Calculations with PET-OMat-S in UPET 0.3.1 gave the change in volume per atom, distance to the site's neighbours and substitution energy shown here. The table contains 10 palladium-doped crystals that contain silver.

```
crystal  crystal structure                                                             defect  change in volume (%)  mean distance to neighbours (Å)  substitution energy (eV)
Zr3Ag               P4/mmm  Pd-doped, −1% biaxial strain in the (001) plane, cell of 32 atoms                   0.1                             3.08                      -0.9
SmCu4Ag              F-43m                                         Pd-doped, cell of 24 atoms                  -0.7                             3.00                      -0.7
TiAg                P4/nmm                                         Pd-doped, cell of 32 atoms                  -0.5                             2.92                      -0.8
Ag                     fcc                                         Pd-doped, cell of 27 atoms                  -0.6                             2.92                      -0.3
AgAu3           Cu3Au type                                         Pd-doped, cell of 32 atoms                  -0.5                             2.91                      -0.1
AgPt3           Cu3Au type                                         Pd-doped, cell of 32 atoms                  -0.1                             2.83                      -0.1
Al6CuAg               Pmmm                                         Pd-doped, cell of 32 atoms                   0.3                             2.78                      -1.3
MgAlAg2            Heusler                                         Pd-doped, cell of 32 atoms                  -0.8                             2.75                      -1.4
Al4CoAg               R-3m                                         Pd-doped, cell of 24 atoms                   1.8                             2.57                      -0.8
Ag2O3                 Fdd2                                         Pd-doped, cell of 30 atoms                  -0.8                             1.99                      -0.7
```

In this table, the substitution energy does not follow the distance to the site's neighbours in any clear way. Pd-doped TiAg and Pd-doped AgAu3 agree closely in distance to the site's neighbours, with 2.92 Å and 2.91 Å. They differ clearly in substitution energy, with -0.8 eV and -0.1 eV.

Only neutral defects are considered. Their energies assume exchange of atoms with the pure elements.